Calculated maximum atomic spin moment and density of states near the Fermi level: point defects in crystals that contain cobalt

The table below lists the maximum atomic spin moment and density of states near the Fermi level of 19 point defects in crystals that contain cobalt, calculated with PBEsol in FLEUR MaX-R8.1.

```
crystal     crystal structure                                            defect  max. spin moment of an atom (μB)  DOS within 0.4 eV of the Fermi level (states/eV per atom)
Fe3Co2Ni7                Pmm2                                          14.3% Pt                               2.9                                                       0.83
Fe5Co4Pd               P4/mmm                                            25% Ru                               2.8                                                       1.01
Fe2Co3Cu3               P-4m2                                          16.7% Ni                               2.7                                                       0.82
Fe3Co5Pd2                P3m1                                          16.7% Cu                               2.6                                                       1.22
Fe5Co2Ni3              P4/mmm                                            20% Zn                               2.6                                                       1.03
YCo5                   P6/mmm                                            10% Fe                               2.5                                                       1.31
MgCoO2                   R-3m                                            25% Bi                               2.4                                                       0.33
FeCo5                   P-6m2                                            20% Ni                               2.2                                                       1.12
CoNi3PdPt3              P-4m2                                          16.7% Cu                               1.9                                                       1.26
AlCo                    P-3m1                                          16.7% Sn                               1.9                                                       0.88
CoNiPt                   P3m1                                            25% Cu                               1.9                                                       1.12
Co2Pd               CdI2 type    25% Ga, −1% biaxial strain in the (0001) plane                               1.8                                                       0.93
Co2Ni3Pd                 P3m1  16.7% Zn, −3% biaxial strain in the (0001) plane                               1.8                                                       1.11
Co3Ni4Cu                 P3m1                                          6.25% Pd                               1.8                                                       1.11
CoCu2                fluorite                                            25% Ru                               1.5                                                       1.24
AlCo2Rh                  Pmmm                                            25% Ag                               1.2                                                       1.29
CoSi                CsCl type                        Cu-doped, cell of 32 atoms                               0.5                                                       0.64
TaCo2             cubic Laves                         W-doped, cell of 24 atoms                               0.3                                                       1.43
LiCoAs                 P4/nmm                                            25% Ga                               0.3                                                       0.65
```

If you sort the crystals by density of states near the Fermi level, the maximum atomic spin moment column shows no clear pattern. Compare YCo5 with 10% Fe and AlCo2Rh with 25% Ag. Their density of states near the Fermi level is almost equal, at 1.31 states/eV per atom and 1.29 states/eV per atom, while the maximum atomic spin moment is 2.5 μB for YCo5 with 10% Fe and 1.2 μB for AlCo2Rh with 25% Ag.